**Density of states near the Fermi level, formation energy, volume per atom and band gap of crystals of space group P-4m2, computed values**

The density of states near the Fermi level, formation energy, volume per atom and band gap of the 13 crystals of space group P-4m2 in the following table are calculated values, obtained with LDA as implemented in GPAW.

| crystal | DOS within 0.2 eV of the Fermi level (states/eV per atom) | formation energy (eV/atom) | volume per atom (Å³) | band gap (eV) |
|---|---|---|---|---|
| FeNi3Pt4 | 1.26 | -0.08 | 12.661 | 0.00 |
| ZrSiGe2 | 0.67 | 0.35 | 23.839 | 0.00 |
| ZrNbO4 | 0.61 | -3.32 | 10.289 | 0.00 |
| Ti2MnAl2FePd2 | 0.59 | -0.58 | 12.988 | 0.00 |
| ZnCuO2 | 0.59 | -1.13 | 10.954 | 0.00 |
| RbInCuN2 | 0.49 | 0.31 | 18.508 | 0.00 |
| CdSiBi2 | 0.48 | 0.28 | 26.264 | 0.00 |
| Cu3PtAs2 | 0.37 | -0.03 | 14.217 | 0.00 |
| Cu3PdAs2 | 0.34 | -0.06 | 13.956 | 0.00 |
| Cu3AuAs2 | 0.34 | 0.10 | 14.722 | 0.00 |
| SiGe2Pb | 0.08 | 0.20 | 25.155 | 0.00 |
| SiGe2C | 0.07 | 0.52 | 16.023 | 0.00 |
| Ge3Sn | 0.05 | 0.04 | 24.950 | 0.00 |

There is a general tendency for the volume per atom to be larger in crystals whose formation energy is higher. The tendency does not hold for every pair. SiGe2C has the higher formation energy (0.52 eV/atom against 0.20 eV/atom for SiGe2Pb), yet its volume per atom of 16.023 Å³ is smaller than that of SiGe2Pb, at 25.155 Å³.